Using VASP and PBEsol, the volume per atom and density were calculated for 15 crystals of four elements. The results are tabulated below. The mean atomic mass given in the table is derived from the composition alone.

```
crystal     structure  volume per atom (Å³)  mean atomic mass (u)  density (g/cm³)
AlCoNi4Si4       Cmmm                  11.0                  43.3              6.6
MnFeCo5Pd      P4/mmm                  11.0                  64.0              9.7
Zr2AlInN4        Cmmm                  11.5                  47.5              6.9
BaSrRu2O6      P4/mmm                  12.3                  52.3              7.0
Co3PtSi3Ge         Pm                  12.6                  66.1              8.7
MnIn4FeO8       F-43m                  13.0                  49.9              6.4
BaSr2Pb3O9     P4/mmm                  15.3                  71.9              7.8
AuPTe2O8           P2                  15.4                  50.9              5.5
CaSnSO2        P4/mmm                  16.4                  44.6              4.5
LiLaSnP2         Pmmm                  20.4                  65.3              5.3
NiAg2GeTe4      I-42m                  22.9                 107.2              7.8
Sr2Ag2SiGe       Pmm2                  23.5                  81.9              5.8
BaTiAg2Se4       I222                  26.0                  89.6              5.7
BaSrBrN           R3m                  26.2                  79.7              5.1
MgZnHg2Te4       Pmm2                  32.6                 125.2              6.4
```

Crystals with a larger volume per atom tend to have a higher mean atomic mass as well, although the trend is not without exceptions. One departure concerns CaSnSO2 and MnFeCo5Pd. The volume per atom is 16.4 Å³ for CaSnSO2 and 11.0 Å³ for MnFeCo5Pd, while the mean atomic mass is 44.6 u and 64.0 u respectively, so the mean atomic mass of CaSnSO2 is lower despite the larger volume per atom. For the 3 entries that contain cobalt, the volume per atom averages 11.5 Å³. The corresponding mean for the other entries is 19.6 Å³. Not every crystal considered here is necessarily one that can be made, and calculations of this kind do not settle the question. Some exist only on paper.